**Table: substitution energy, distance to the site's neighbours and change in volume per atom for point defects in crystals that contain selenium**

Below are the substitution energy, distance to the site's neighbours and change in volume per atom of 17 point defects in crystals that contain selenium. None of these numbers comes from experiment. They were all calculated in the unnamed plane-wave code at the PBEsol level.

| crystal | crystal structure | defect | substitution energy (eV) | mean distance to neighbours (Å) | change in volume (%) |
|---|---|---|---|---|---|
| ZnAg2GeSe4 | I-4 | B-doped, cell of 40 atoms | 1.006 | 2.076 | -2.875 |
| Cd2SnSeS2 | I4mm | Ga-doped, cell of 30 atoms | -0.129 | 2.569 | -1.620 |
| Cd5TeSeS3 | R3m | As-doped, cell of 40 atoms | 0.938 | 2.561 | -1.390 |
| TiSe | NiAs type | S-doped, cell of 36 atoms | -0.695 | 2.481 | -0.722 |
| Cu3SbSe4 | I-42m | Sn-doped, cell of 32 atoms | -0.896 | 2.590 | -0.393 |
| InCuSe2 | I-42d | Cd-doped, cell of 32 atoms | 0.217 | 2.623 | -0.343 |
| Cu2GeSe2S | Cmc2_1 | P-doped, cell of 36 atoms | 0.340 | 2.263 | -0.299 |
| GaCuHg2Se4 | I-4 | Zn-doped, cell of 40 atoms | 0.387 | 2.438 | -0.282 |
| Ba3In2SeO5 | P4/mmm | P-doped, cell of 44 atoms | 2.979 | 3.823 | 0.135 |
| Mg2CdSe3 | Cc | As-doped, cell of 36 atoms | 2.789 | 2.601 | 0.233 |
| MgSe | zinc blende | Cd-doped, cell of 54 atoms | 1.302 | 2.630 | 0.260 |
| Cd3SeS2 | P-3m1 | As-doped, cell of 24 atoms | 1.843 | 2.738 | 0.984 |
| Ga2HgSe4 | I-4 | Sb-doped, cell of 35 atoms | 1.762 | 2.648 | 1.042 |
| GaCuSiSe4 | I-4 | Cd-doped, cell of 35 atoms | 0.896 | 2.606 | 1.247 |
| GeSe2 | I-42d | Bi-doped, cell of 48 atoms | 1.206 | 2.731 | 1.369 |
| Cd5Te2SeS2 | R3m | Cl-doped, cell of 30 atoms | 0.346 | 2.824 | 2.132 |
| GaCuSe2 | I-42d | Cd-doped, cell of 40 atoms | 0.653 | 2.613 | 2.675 |

In this set, P-doped Ba3In2SeO5 has the largest distance to the site's neighbours: 3.823 Å. B-doped ZnAg2GeSe4 lies at the other end, with 2.076 Å. A rough rule holds in this set. A larger change in volume per atom tends to come with a larger distance to the site's neighbours. Treat it as a tendency only. Here is a case that breaks the rule. Cd-doped GaCuSe2 has a change in volume per atom of 2.675 %, P-doped Ba3In2SeO5 one of 0.135 %. So the change in volume per atom is larger for Cd-doped GaCuSe2. Its distance to the site's neighbours is 2.613 Å, though, and that is smaller than 3.823 Å for P-doped Ba3In2SeO5. Split the table in two. The 3 crystals that contain germanium have a mean distance to the site's neighbours of 2.357 Å. The others have a mean of 2.696 Å.

We treat neutral defects only. Their energies assume the atoms come from, or go to, the pure elements.